# Point defects in crystals that contain tellurium, with computed density of states near the Fermi level and outward shift of the neighbours

The following values of density of states near the Fermi level and outward shift of the neighbours were computed for 6 point defects in crystals that contain tellurium. All calculations were performed with optB88-vdW in CP2K.

| crystal | crystal structure | defect | DOS within 0.4 eV of the Fermi level (states/eV per atom) | mean outward shift of neighbours (Å) |
|---|---|---|---|---|
| NbWTeSe3 | P3m1 | W vacancy, cell of 23 atoms | 0.640 | 0.02 |
| HfSnTe4 | Imma | Te vacancy (next to 1 Hf and 2 Sn), cell of 23 atoms | 0.478 | 0.22 |
| GeSb2Te4 | R-3m | Ge vacancy, cell of 27 atoms | 0.463 | -0.08 |
| Zr2HfNbTe8 | C2/m | Te-on-Zr antisite, cell of 24 atoms | 0.436 | 0.10 |
| TaWTeS3 | P3m1 | W-on-S antisite (site 2 of 3), cell of 24 atoms | 0.412 | -0.25 |
| Ge3Bi2Te6 | R3m | Te vacancy (site 2 of 6), cell of 32 atoms | 0.355 | 0.31 |

No clear relation between the density of states near the Fermi level and the outward shift of the neighbours can be seen in this table. At one end of the range lies the W vacancy in NbWTeSe3, whose density of states near the Fermi level of 0.640 states/eV per atom is the highest in the table. At the other end lies the Te vacancy in Ge3Bi2Te6, with 0.355 states/eV per atom.